For 12 crystals that contain arsenic, the formation energy, band gap and effective hole mass were calculated with PBEsol using VASP. The results are collected in the following table.

| crystal | formation energy (eV/atom) | band gap (eV) | hole mass (mₑ) |
|---|---|---|---|
| AlGa4As5 (Imm2) | -0.34 | 0.61 | 0.09 |
| Al2GaBAs4 (P-42m) | -0.18 | 0.49 | 0.18 |
| MgGeAsP (I2_12_12_1) | -0.26 | 1.16 | 0.21 |
| Al3GaSb2AsP (Pm) | -0.25 | 0.73 | 0.22 |
| Al3Ga2As2P3 (Cm) | -0.45 | 1.32 | 0.25 |
| B4AsP3 (P-43m) | -0.32 | 1.02 | 0.27 |
| Li9SbAs2 (Immm) | -0.68 | 0.93 | 0.32 |
| Al2Ga6AsP7 (P3m1) | -0.42 | 1.17 | 0.32 |
| SrLa3As3S (P-6m2) | -1.36 | 0.62 | 0.33 |
| Li18SbAs5 (P-62m) | -0.70 | 0.49 | 0.47 |
| LaTlAsCl (R3m) | -1.26 | 1.77 | 0.79 |
| RbMg2AsSe (I-4m2) | -0.70 | 0.54 | 0.96 |

No clear relation between the band gap and the formation energy is apparent in this table. With values of 0.61 eV and 0.62 eV, AlGa4As5 and SrLa3As3S hardly differ in band gap. Their formation energy, however, is -0.34 eV/atom and -1.36 eV/atom respectively.